The table lists the volume per atom and basal-plane Drude plasma energy of 18 crystals of three elements, all calculated with PBEsol in VASP 6.6.1.

| crystal | structure | volume per atom (Å³) | basal-plane Drude plasma energy (eV) |
|---|---|---|---|
| NaAlGe | P4/nmm | 21.055 | 2.30 |
| Hf2TiSi3 | P-3m1 | 17.643 | 2.38 |
| Y3Mg2In | P-3m1 | 25.980 | 2.63 |
| LaCuSi | P6_3/mmc | 20.740 | 2.89 |
| LaRuSi | P4/nmm | 20.769 | 3.33 |
| LaRh3B2 | P6/mmm | 13.357 | 3.40 |
| WSiGe2 | P-4m2 | 21.902 | 3.88 |
| LaPd2Ge2 | I4/mmm | 18.951 | 4.36 |
| CaAg2Ge2 | I4/mmm | 19.839 | 5.00 |
| LaAl2Ge2 | P-3m1 | 21.997 | 5.18 |
| LaZrN2 | R-3m | 14.242 | 5.50 |
| AlNiPt | I4mm | 12.798 | 5.61 |
| Al4CuIr | I422 | 15.013 | 6.03 |
| Al3Cu2Rh | P4/mmm | 13.027 | 6.20 |
| NiPtSi3 | P3m1 | 14.235 | 6.42 |
| Al3Ni2Pt | P4/mmm | 12.609 | 6.79 |
| InAg2Au | P3m1 | 18.108 | 6.80 |
| CoPtSi2 | P4/mmm | 12.255 | 6.88 |

- No crystal in the table exceeds the basal-plane Drude plasma energy of CoPtSi2, and none falls below that of NaAlGe.
- The table shows a tendency for the basal-plane Drude plasma energy to drop as the volume per atom rises.
- An exception appears between LaAl2Ge2 (volume per atom 21.997 Å³, basal-plane Drude plasma energy 5.18 eV) and Hf2TiSi3 (volume per atom 17.643 Å³, basal-plane Drude plasma energy 2.38 eV). The volume per atom is larger for LaAl2Ge2, but its basal-plane Drude plasma energy is higher.
- Among the 4 crystals that contain platinum, the basal-plane Drude plasma energy averages 6.42 eV. Outside this group the average is 4.28 eV.